For 17 films with (100) faces that contain oxygen, the minimum direct gap, ionisation energy and electron affinity were calculated with PBEsol using Quantum ESPRESSO, and the results are collected in the following table. The crystal structures had been relaxed beforehand with PBE.

```
crystal	crystal structure	film	minimum direct gap (eV)	ionisation energy (eV)	electron affinity (eV)
CO2(100)	P4_12_12	6.1 Å	5.0	9.37	4.450
Si3S2O4(100)	–	8 Å, S at the surface	4.6	6.63	2.168
ZrHfO4(100)	I-4m2	8.0 Å	4.3	6.77	2.857
YTaO4(100)	I-4m2	8.0 Å	3.9	6.63	3.076
HfO2(100)	P4_2/nmc	19.7 Å	3.9	5.79	1.940
Al3GaO6(100)	–	12 Å, Ga at the surface	3.6	7.18	3.676
ZrO2(100)	Pca2_1	13.3 Å	3.6	7.25	3.654
Si3Se2O4(100)	–	8 Å, Se at the surface	3.6	5.79	2.384
ZrHfTi2O8(100)	I-4m2	6.8 Å	3.2	7.20	4.061
CdSO4(100)	Pmn2_1	13.2 Å	3.0	7.61	4.952
LiNO2(100)	Imm2	9.9 Å	2.7	6.37	3.817
SiO2(100)	Pna2_1	10.3 Å	2.2	7.00	4.777
Hf2SO3(100)	–	10 Å, S at the surface	2.0	6.62	4.650
Nb2O5(100)	C2/m	19.4 Å	2.0	5.90	4.462
MgGeO3(100)	C2/m	11.6 Å	1.7	6.89	5.172
TiGeO4(100)	Cmmm	16.2 Å	1.2	7.52	6.362
SiSnSeO3(100)	–	9 Å, Se at the surface	0.5	5.21	4.748
```

Where the minimum direct gap is larger, the electron affinity is mostly smaller. CO2(100) and Si3Se2O4(100) run against this tendency: the minimum direct gap of CO2(100) is larger (5.0 eV against 3.6 eV), yet its electron affinity is larger (4.450 eV against 2.384 eV). With 5.0 eV, CO2(100) shows the largest minimum direct gap of the set, whereas SiSnSeO3(100), at 0.5 eV, shows the smallest minimum direct gap.